Crystals that contain aluminium: density, minimum direct gap and mean nearest-neighbour distance

Quantum ESPRESSO 7.5 was used with PBEsol to calculate the density, minimum direct gap and mean nearest-neighbour distance of the 19 crystals that contain aluminium tabulated below. Whether each of these crystals can be made is not shown by the calculations, and some of them exist only on paper.

| crystal | density (g/cm³) | minimum direct gap (eV) | mean nearest-neighbour distance (Å) |
|---|---|---|---|
| ScAl2GaN4 (P-42m) | 4.019 | 3.3 | 1.94 |
| LaScAl2O6 (R32) | 5.422 | 3.9 | 1.96 |
| KZr2AlO6 (Amm2) | 3.177 | 3.6 | 1.96 |
| LaAlO3 (P6_3/mmc) | 5.293 | 3.4 | 1.97 |
| AlGaIn2N4 (P-4m2) | 6.103 | 0.7 | 1.99 |
| LaYAl2O6 (I-42m) | 6.005 | 3.6 | 1.99 |
| AlBi3O6 (R3) | 8.904 | 2.4 | 2.06 |
| InAlN2 (Pm) | 6.747 | 1.8 | 2.12 |
| Sc3AlN4 (Cmmm) | 4.310 | 0.2 | 2.17 |
| Al3GaAs2P2 (P3m1) | 3.488 | 1.3 | 2.40 |
| Al2Ga2As3P (Cm) | 4.214 | 1.0 | 2.41 |
| Al2In3P5 (Imm2) | 3.963 | 1.4 | 2.42 |
| LaAlS3 (R-3c) | 4.363 | 1.3 | 2.47 |
| Al2Ga2InAs5 (I-4m2) | 4.759 | 0.6 | 2.48 |
| Al4SbAs3 (Amm2) | 3.868 | 0.7 | 2.49 |
| AlIn3AsP3 (P3m1) | 4.534 | 0.6 | 2.49 |
| ScAl2InSe6 (Cm) | 4.833 | 1.1 | 2.50 |
| Al3Sb2P (P3m1) | 3.782 | 0.3 | 2.52 |
| LaAlSe3 (P6_3/mmc) | 4.917 | 0.7 | 2.57 |

No consistent link between density and minimum direct gap is apparent in these data.